**Formation energy, volume per atom and density of crystals that contain palladium**

The table lists the calculated formation energy, volume per atom and density of 18 crystals that contain palladium, obtained with MACE-MPA-0 in MACE. The mean atomic mass is not a calculated result but follows from the chemical formula.

| crystal | formation energy (eV/atom) | volume per atom (Å³) | density (g/cm³) | mean atomic mass (u) |
|---|---|---|---|---|
| Co2Pd (P4/mmm) | 0.728 | 16.2 | 7.6 | 74.8 |
| NiAuPdPt (Cm) | 0.054 | 15.2 | 15.2 | 139.3 |
| Co4CuPdPt2 (P2/m) | 0.043 | 13.1 | 12.6 | 99.5 |
| Ni2PdPt (P4mm) | −0.022 | 13.4 | 13.0 | 104.7 |
| PdSb (zinc blende) | −0.071 | 27.0 | 7.0 | 114.1 |
| MnNi2Pd (I-4m2) | −0.085 | 12.8 | 9.1 | 69.7 |
| In2Au6PdBi (P3m1) | −0.085 | 22.0 | 13.0 | 172.7 |
| TiCo2Pd (P4mm) | −0.158 | 13.3 | 8.5 | 68.0 |
| TiPd5 (F-43m) | −0.162 | 16.4 | 9.8 | 96.7 |
| Mg2InPd (F-43m) | −0.357 | 18.6 | 6.0 | 67.5 |
| Co3PdRuSi10 (Imm2) | −0.394 | 14.0 | 5.3 | 44.3 |
| CoPd5SiGe2 (Pm) | −0.449 | 14.8 | 9.5 | 84.9 |
| NiPdGe (P4/nmm) | −0.455 | 14.0 | 9.4 | 79.2 |
| Sc2InPd (F-43m) | −0.482 | 19.5 | 6.6 | 77.8 |
| Ni5Pd2IrSi8 (Cm) | −0.529 | 13.1 | 7.3 | 57.7 |
| Ni3PdPt4Si8 (Pm) | −0.596 | 14.1 | 9.5 | 80.5 |
| RbK3Pd6Te8 (C2) | −0.634 | 31.0 | 5.5 | 103.4 |
| BaPdS3 (P6_3/mmc) | −0.902 | 23.0 | 4.9 | 68.0 |

BaPdS3 has the lowest density (4.9 g/cm³), and NiAuPdPt the highest (15.2 g/cm³). The density broadly follows the mean atomic mass: crystals whose mean atomic mass is higher mostly have a higher density. The tendency does not hold for RbK3Pd6Te8 and MnNi2Pd: the mean atomic mass of RbK3Pd6Te8 is higher (103.4 u against 69.7 u), while its density is lower (5.5 g/cm³ against 9.1 g/cm³). More room per atom, 31.0 Å³ in RbK3Pd6Te8 against 12.8 Å³ in MnNi2Pd, accounts for the lower density of RbK3Pd6Te8, despite its heavier atoms. The comparison of PdSb with Ni3PdPt4Si8 also runs counter to the tendency. The mean atomic mass of PdSb is higher (114.1 u against 80.5 u), while its density (7.0 g/cm³) is lower than that of Ni3PdPt4Si8 (9.5 g/cm³). The lower density of PdSb compared with Ni3PdPt4Si8 comes from its larger volume per atom, 27.0 Å³ against 14.1 Å³, which outweighs the greater mass of its atoms. The mean atomic mass of Ni2PdPt (104.7 u) is close to that of RbK3Pd6Te8 (103.4 u), while the density is 13.0 g/cm³ and 5.5 g/cm³ respectively.